# Properties of crystals that contain tin: band gaps

The table lists the band gaps of 9 crystals that contain tin, as calculated with HSE06 in VASP. All structures had previously been relaxed using PBE. The mean atomic mass is not a calculated result. It follows directly from the chemical formula.

| crystal | structure | mean atomic mass (u) | band gap (eV) |
|---|---|---|---|
| Si2GeSnO8 | C2 | 31 | 5.13 |
| SiGe2SnO8 | Pmmm | 35 | 3.23 |
| TiSnO4 | I-4m2 | 38 | 3.87 |
| CaSnO3 | cubic perovskite | 41 | 3.01 |
| KScSn2O6 | Amm2 | 42 | 2.50 |
| KScSn2O6 | Pmm2 | 42 | 2.99 |
| TiSn3O8 | Immm | 44 | 3.43 |
| K2Sn2O3 | R-3m | 52 | 1.91 |
| LuScAu2Sn2 | P-4m2 | 142 | 0.24 |

The largest band gap in the table is found for Si2GeSnO8 (5.13 eV), the smallest for LuScAu2Sn2 (0.24 eV). Crystals with a higher mean atomic mass mostly have a smaller band gap.

An exception is seen for TiSn3O8 and CaSnO3: TiSn3O8 has the higher mean atomic mass of the two (44 u against 41 u), yet its band gap is larger (3.43 eV against 3.01 eV). The mean band gap is 1.91 eV for the 3 crystals that contain scandium and 3.43 eV for all others.

Whether all of these crystals can be made is not shown by calculations of this kind, and some exist only on paper.